I calculated maximum gap near the Fermi level, maximum shift of a host atom and outward shift of the neighbours for 7 gallium vacancies in crystals that contain arsenic with PBE, using VASP. The results are collected in the table below.

```
crystal      crystal structure                                                                                 defect  max. gap near the Fermi level (eV)  max. shift of a host atom (Å)  mean outward shift of neighbours (Å)
Al2GaBAs4                   Pm                                                           Ga vacancy, cell of 31 atoms                                0.22                          0.409                                 −0.23
Ga3AlAs4                  P3m1                                             Ga vacancy (site 1 of 3), cell of 31 atoms                                0.32                          0.247                                 −0.19
GaInAsP                    R3m                                                           Ga vacancy, cell of 27 atoms                                0.40                          0.282                                 −0.20
AlGa2As3                    Cm  Ga vacancy (site 1 of 2), −1.6% biaxial strain in the (10-10) plane, cell of 23 atoms                                0.52                          0.304                                 −0.20
Ga5As3P2                 I-4m2                                             Ga vacancy (next to 4 P), cell of 29 atoms                                0.56                          0.127                                 −0.06
Al2Ga4As3P3                 Cm                                             Ga vacancy (site 1 of 4), cell of 35 atoms                                0.91                          0.226                                 −0.20
Al2GaAsP2                 P3m1                                                           Ga vacancy, cell of 23 atoms                                0.95                          0.199                                 −0.17
```

The largest value of maximum gap near the Fermi level in this set, 0.95 eV, is that of the Ga vacancy in Al2GaAsP2. The smallest, 0.22 eV, is that of the Ga vacancy in Al2GaBAs4. Sorting by maximum gap near the Fermi level shows a tendency: the crystals with a larger maximum gap near the Fermi level mostly have a smaller maximum shift of a host atom. An exception is the Ga vacancy in AlGa2As3: its maximum gap near the Fermi level (0.52 eV) is larger than that of the Ga vacancy in Ga3AlAs4 (0.32 eV), yet its maximum shift of a host atom (0.304 Å) is larger than that of the Ga vacancy in Ga3AlAs4 (0.247 Å). For the 4 crystals that contain phosphorus, the maximum gap near the Fermi level averages 0.71 eV. For all other crystals in the table it averages 0.35 eV.